### Calculated density of states near the Fermi level and work function of films that contain zirconium

The table lists the density of states near the Fermi level and work function of 11 films that contain zirconium, calculated with PBEsol in Quantum ESPRESSO. The geometries come from an earlier relaxation with PBE.

| crystal | crystal structure | film | DOS within 0.2 eV of the Fermi level (states/eV per atom) | work function (eV) |
|---|---|---|---|---|
| Zr3Si2(100) | – | 11 Å, Si at the surface | 1.0 | 3.607 |
| ZrNiSi2(100) | Pmn2_1 | 7.7 Å | 0.4 | 4.090 |
| ZrHfC2(001) | – | 9 Å, Zr at the surface | 0.2 | 3.911 |
| ZrSi(010) | – | 8 Å, Si at the surface | 0.5 | 3.601 |
| ZrN(110) | rock salt | 16.3 Å | 0.4 | 2.913 |
| Zr2TiN3(001) | I4/mmm | 6.8 Å | 0.4 | 2.247 |
| ZrTi4N5(001) | I4/m | 6.5 Å | 0.5 | 2.871 |
| ZrTe(11-20) | WC type | 11.4 Å | 0.6 | 3.721 |
| ZrHfN2(11-20) | P-6m2 | 9.5 Å | 0.5 | 3.875 |
| ZrHfTiN3(010) | Imm2 | 6.7 Å | 0.3 | 2.590 |
| Zr3Hf2Ga(11-20) | – | 10 Å, Ga at the surface | 1.3 | 3.667 |

The density of states near the Fermi level and the work function show no evident connection here. At the two ends of the range in work function stand ZrNiSi2(100), with 4.090 eV, and Zr2TiN3(001), with 2.247 eV. For the 3 entries that contain titanium, the mean work function comes to 2.569 eV. For the rest it is 3.673 eV.